For 10 films with (11-20) faces that contain lanthanum I computed the work function and density of states near the Fermi level with PBEsol in GPAW 26.7.0. The table gives the results.

```
crystal,crystal structure,film,work function (eV),DOS within 0.2 eV of the Fermi level (states/eV per atom)
Sr3La2Si10(11-20),–,"10 Å, La at the surface",3.9,0.415
LaMgAl4Ge4(11-20),–,"8 Å, Mg at the surface",4.1,0.490
SrLaAl4Ge4(11-20),–,"8 Å, Sr at the surface",3.4,0.494
La3Cu4Hg2(11-20),–,"8 Å, Cu at the surface",3.3,0.996
SrLa(11-20),WC type,15.4 Å,2.6,1.798
LaLu(11-20),WC type,8.9 Å,3.0,1.787
NaSr2La3(11-20),–,"12 Å, Na at the surface",2.9,1.573
LaGa2(11-20),P6/mmm,10.7 Å,3.9,0.880
CaLa2Lu3(11-20),–,"11 Å, Ca at the surface",2.8,1.511
LaYAl6(11-20),P-6m2,12.9 Å,3.7,0.481
```

Crystals with a larger work function mostly have a lower density of states near the Fermi level. This does not hold for LaLu(11-20) and CaLa2Lu3(11-20). With 3.0 eV against 2.8 eV, LaLu(11-20) has the larger work function, yet its density of states near the Fermi level is higher: 1.787 states/eV per atom against 1.511 states/eV per atom. Averaged over the 3 crystals that contain aluminium, the work function is 3.7 eV, against 3.2 eV for the rest. The largest work function I found is that of LaMgAl4Ge4(11-20) (4.1 eV). The smallest work function is that of SrLa(11-20) (2.6 eV).